Below are 21 crystals of space group Cm with their formation energies. The values come from PBEsol calculations run in Quantum ESPRESSO. The mean atomic mass comes from the formula alone, not from the calculations.

\begin{tabular}{lrr}
\hline
crystal & formation energy (eV/atom) & mean atomic mass (u) \\
\hline
Zn4CdO5 & -1.360 & 45.39 \\
ScAlO3 & -3.218 & 23.99 \\
GaInAsP & -0.230 & 72.61 \\
Ba2FeNiF8 & -2.825 & 45.10 \\
Y2Sc2GaN5 & -1.516 & 40.75 \\
Y3Al5N8 & -1.368 & 32.11 \\
TaWN2 & -0.539 & 98.20 \\
Zn3CdTe4 & -0.368 & 102.37 \\
AlSbN2 & -0.454 & 44.19 \\
Ge3Pb & 0.167 & 106.27 \\
Sc2AsN & -1.386 & 44.71 \\
Al2Ga5As6N & -0.280 & 61.87 \\
Ga6SbAsP4 & -0.317 & 61.58 \\
Ga2In2SbAs3 & -0.153 & 89.45 \\
Ga4InSb4P & -0.124 & 91.17 \\
Ga7SbAs2P4 & -0.315 & 63.11 \\
LiAgF2 & -1.910 & 38.20 \\
BaSr3Cu4O8 & -1.762 & 48.90 \\
Ge7Sn & 0.047 & 78.39 \\
AlGa3In2Sb6 & -0.084 & 99.70 \\
Al2GaInAs2P2 & -0.359 & 56.29 \\
\hline
\end{tabular}

The formation energy mostly follows the mean atomic mass. A higher mean atomic mass usually comes with a higher formation energy. Not every crystal fits. TaWN2 has the higher mean atomic mass (98.20 u, against 61.87 u for Al2Ga5As6N) but the lower formation energy (-0.539 eV/atom, against -0.280 eV/atom). The mean atomic mass alone does not settle the formation energy. Ba2FeNiF8 and Sc2AsN are close in mean atomic mass (45.10 u, 44.71 u) yet differ clearly in formation energy (-2.825 eV/atom, -1.386 eV/atom). These results say nothing about whether each crystal can actually be made. Some are known only from calculations.